The table lists the minimum direct gaps of 10 crystals that contain calcium, calculated with HSE06@PBE in GPAW. Structural relaxation was carried out separately, with PBE, before these values were calculated. The mean atomic mass given for each crystal follows from its formula alone.

| crystal | mean atomic mass (u) | minimum direct gap (eV) |
|---|---|---|
| SrCaTeS (R3m) | 71.8 | 3.22 |
| Ca2TaBiO6 (I4/m) | 56.6 | 3.74 |
| BaCaO2 (P4/mmm) | 52.4 | 3.92 |
| Ca2PbO4 (Pbam) | 50.2 | 2.81 |
| Ca3In2N4 (C2/c) | 45.1 | 1.78 |
| CaSb2O6 (P-31m) | 42.2 | 4.68 |
| CaCl2 (rutile) | 37.0 | 6.89 |
| CaMoO4 (I4_1/a) | 33.3 | 5.20 |
| CaHCl (P4/nmm) | 25.5 | 5.19 |
| SrCaH4 (Pmn2_1) | 22.0 | 4.92 |

The largest minimum direct gap here belongs to CaCl2 (6.89 eV), and the smallest to Ca3In2N4 (1.78 eV). On the whole, the minimum direct gap tends to be smaller where the mean atomic mass is higher. Ca2TaBiO6 does not follow this pattern: its mean atomic mass is higher than that of Ca3In2N4 (56.6 u against 45.1 u), yet its minimum direct gap is larger (3.74 eV against 1.78 eV).